### Results for crystals that contain chromium: net spin moment per atom and band gap on the k-point mesh

Calculated net spin moment per atom and band gap on the k-point mesh for 8 crystals that contain chromium are given in the table. The calculations used PBE+U as implemented in VASP 6.6.1. Zero stands for any gap under 0.1 eV.

| crystal | structure | net moment per atom (μB) | gap on the k-point mesh (eV) |
|---|---|---|---|
| RbLaCrO4 | Pbcm | 0.0 | 0.9 |
| CrHgO2 | Pnma | 0.0 | 0.0 |
| Ca2Cr2BO7 | P-42_1m | 0.4 | 0.7 |
| Cr2Co3O8 | Cmce | 0.8 | 0.0 |
| V4CrFe3O16 | C2 | 0.1 | 2.0 |
| CrCu2P2O8 | P-1 | 0.0 | 0.5 |
| Ba2CrReO6 | I4/mmm | 0.0 | 0.0 |
| NaCrAs2O7 | P2_1 | 0.3 | 2.7 |

The band gap on the k-point mesh and the net spin moment per atom vary largely independently of each other in these data.